We report here the shear modulus, transverse speed of sound, maximum zone-centre phonon frequency without LO shift and formation energy of 8 crystals of three elements, each calculated with PET-OMat-S in UPET.

| crystal | shear modulus (GPa) | transverse speed of sound (km/s) | max. phonon at Γ, no LO shift (cm⁻¹) | formation energy (eV/atom) |
|---|---|---|---|---|
| GaIn3Sb4 (Cm) | 18 | 1.834 | 187 | −0.11 |
| ZrPtGe2 (Pmc2_1) | 36 | 1.914 | 235 | −0.51 |
| Ir3RuSi8 (C2/m) | 46 | 2.399 | 364 | −0.45 |
| Co3Cu3W2 (Amm2) | 78 | 2.500 | 259 | 0.22 |
| HfFePd6 (P4/mmm) | 75 | 2.519 | 203 | −0.49 |
| Ta2Nb3N5 (C2/m) | 89 | 2.879 | 590 | −0.93 |
| Al4GaCo5 (P4/mmm) | 92 | 3.707 | 393 | −0.54 |
| Ta3MoC4 (Pm-3m) | 181 | 3.741 | 595 | −0.44 |

Among the crystals listed, the highest shear modulus is found for Ta3MoC4, at 181 GPa, while GaIn3Sb4 has the lowest, at 18 GPa. There is a clear tendency for the transverse speed of sound to be higher in crystals whose shear modulus is higher. For Co3Cu3W2 and HfFePd6, the trend does not hold: the shear modulus is 78 GPa for Co3Cu3W2 and 75 GPa for HfFePd6, whereas the transverse speed of sound is 2.500 km/s and 2.519 km/s, respectively, so the transverse speed of sound of Co3Cu3W2 is lower.